# Calculated formation energy, transverse speed of sound and elastic constant C33 of crystals that contain indium

For 7 crystals that contain indium we compute the formation energy, transverse speed of sound and elastic constant C33 with vdW-DF-C09, using SIESTA, and collect the results in the table below.

```
crystal,structure,formation energy (eV/atom),transverse speed of sound (km/s),C33 (GPa)
In2Te5,I4/m,-0.19,1.5,54.4
In3AgSb2Te2,P-4m2,-0.09,1.7,57.0
In4CuAg,I422,0.02,1.7,122.3
SrInSn,P6_3/mmc,-0.62,1.9,42.3
Ga2InSbAs2,P3m1,-0.14,2.3,109.7
InBSbP,R3m,0.13,2.9,176.6
ScAlIn2O6,R3,-2.61,3.6,234.3
```

- ScAlIn2O6 shows the highest elastic constant C33 in the table (234.3 GPa), while SrInSn shows the lowest (42.3 GPa).
- A higher elastic constant C33 tends to go with a higher transverse speed of sound in this table.
- Compare In3AgSb2Te2 with SrInSn. The elastic constant C33 of In3AgSb2Te2 is higher (57.0 GPa against 42.3 GPa), while its transverse speed of sound is lower (1.7 km/s against 1.9 km/s).

Such calculations do not establish that all of these crystals can be made, and some of them have so far appeared only on paper.